## Calculated formation energy, density, estimated Vickers hardness and volume per atom for crystals that contain indium

Let's start with the table. It holds the formation energy, density, estimated Vickers hardness and volume per atom of 10 crystals that contain indium, all computed with MACE-MPA-0 in MACE 0.3.16.

```
crystal         structure  formation energy (eV/atom)  density (g/cm³)  estimated Vickers hardness (GPa)  volume per atom (Å³)
Al4InAs2P3           Imm2                     -0.4945             3.40                               5.7                  22.7
Al2InP2N               Pm                     -0.4712             3.68                               5.7                  18.4
Al2GaIn2P5             Cm                     -0.4148             3.67                               5.8                  23.0
GaIn2AsP2           I-4m2                     -0.2731             4.72                               4.3                  25.6
GaIn3SbAs2P            Pm                     -0.2168             5.18                               3.4                  28.7
Al2GaIn3Sb3As3         Pm                     -0.2107             4.97                               3.4                  29.5
In5Sb2P3               Cm                     -0.1624             5.04                               3.2                  30.0
In4Sb3P              Amm2                     -0.1168             5.28                               2.7                  33.6
In6As3P2N            P3m1                     -0.1008             5.23                               3.4                  26.2
GaIn2B2Sb5           Imm2                      0.1932             5.74                               3.0                  26.9
```

Of all the crystals here, Al2GaIn2P5 has the highest estimated Vickers hardness, at 5.8 GPa, and In4Sb3P has the lowest, at 2.7 GPa. Roughly speaking, the crystals with the higher estimated Vickers hardness are the ones with the lower density, though there are exceptions. One pair that breaks the pattern is In6As3P2N and In5Sb2P3. The estimated Vickers hardness of In6As3P2N is 3.4 GPa and that of In5Sb2P3 is 3.2 GPa, yet the density of In6As3P2N, 5.23 g/cm³, is higher than the 5.04 g/cm³ of In5Sb2P3.